I ran WC calculations in Quantum ESPRESSO for 9 crystals that contain thallium, and the table gives the volume per atom and band gap that came out of them. The column for mean atomic mass needs no calculation. It follows from the formula of each crystal.

```
crystal,structure,volume per atom (Å³),band gap (eV),mean atomic mass (u)
TlAgI2,I4/mcm,31.80,1.18,142
InTlAg2I4,I422,31.54,0.71,130
CsTlSnCl6,F-43m,28.60,2.42,74
Tl2SnCl6,Fm-3m,26.61,2.23,82
YTl3,Cu3Au type,25.67,0.00,176
Y3TlC,Pm-3m,23.07,0.00,97
Sc3TlC,Pm-3m,18.28,0.00,70
Nb4TlO5F,P4/mmm,13.26,0.00,61
TlHO2,Pa-3,10.59,0.00,59
```

Crystals with a larger band gap mostly have a larger volume per atom as well. Compare CsTlSnCl6 with TlAgI2. Although CsTlSnCl6 has the larger band gap, 2.42 eV against 1.18 eV, its volume per atom of 28.60 Å³ is smaller than that of TlAgI2, 31.80 Å³. The largest volume per atom in the table belongs to TlAgI2, at 31.80 Å³, and the smallest to TlHO2, at 10.59 Å³.